The table lists the band gaps of 12 crystals of space group F-43m that contain selenium, calculated with PBEsol in Quantum ESPRESSO. The mean atomic mass follows from the chemical formula alone.

\begin{tabular}{lrr}
\hline
crystal & band gap (eV) & mean atomic mass (u) \\
\hline
Ta4GaSe8 & 0.00 & 110 \\
Al4GaHgSe8 & 0.00 & 72 \\
VAl4HgSe8 & 0.00 & 71 \\
Zr4CuAuSe8 & 0.00 & 90 \\
AlNi4CuSe8 & 0.00 & 68 \\
AlCo4CuSe8 & 0.25 & 68 \\
MnAl4HgSe8 & 0.58 & 71 \\
Cu8SeO3 & 0.75 & 53 \\
Cu8SeSO2 & 1.18 & 54 \\
Cu8Se3O & 1.20 & 63 \\
CaMgSc4Se8 & 1.43 & 63 \\
Zn2SeS & 1.47 & 60 \\
\hline
\end{tabular}

In general, the band gap is smaller where the mean atomic mass is higher. Compared with Cu8SeO3, CaMgSc4Se8 goes against the tendency. Its mean atomic mass is higher (63 u against 53 u), but its band gap is larger (1.43 eV against 0.75 eV). The mean band gap is 0.17 eV for the 5 crystals that contain aluminium and 0.86 eV for the others.

The calculations say nothing about whether each crystal can actually be made. Several of them are hypothetical.